## Crystals of space group P-6m2, calculated elastic constant C11, elastic constant C33 and Young's modulus

For 10 crystals of space group P-6m2, the elastic constant C11, elastic constant C33 and Young's modulus were calculated with PBE, using the unnamed code. The values are given in the table below. Whether each of these crystals can actually be made is not established by such calculations. Some are known only on paper.

| crystal | C11 (GPa) | C33 (GPa) | Young's modulus (GPa) |
|---|---|---|---|
| CaLiY6 | 53.28 | 60.16 | 35 |
| Ba2AuPtAs2 | 119.16 | 80.54 | 74 |
| ZnIn2SiO6 | 183.48 | 92.97 | 52 |
| Al4AsPS3 | 150.62 | 100.60 | 41 |
| Ca2BrCl3 | 29.59 | 104.58 | 19 |
| ZnIn2GeO6 | 207.60 | 120.82 | 109 |
| YGaIn2O6 | 208.41 | 209.27 | 122 |
| Sc2InCuO4 | 203.40 | 315.24 | 139 |
| Mn6PtIr | 468.52 | 574.37 | 396 |
| TaNb2N3 | 587.62 | 775.95 | 542 |

For most entries, a higher elastic constant C11 is accompanied by a higher Young's modulus. ZnIn2SiO6 and Ba2AuPtAs2 run against this tendency. Although ZnIn2SiO6 has the higher elastic constant C11 (183.48 GPa, compared with 119.16 GPa for Ba2AuPtAs2), its Young's modulus of 52 GPa is lower than the 74 GPa of Ba2AuPtAs2. Of the crystals listed, TaNb2N3 has the highest elastic constant C11, at 587.62 GPa, and Ca2BrCl3 the lowest, at 29.59 GPa.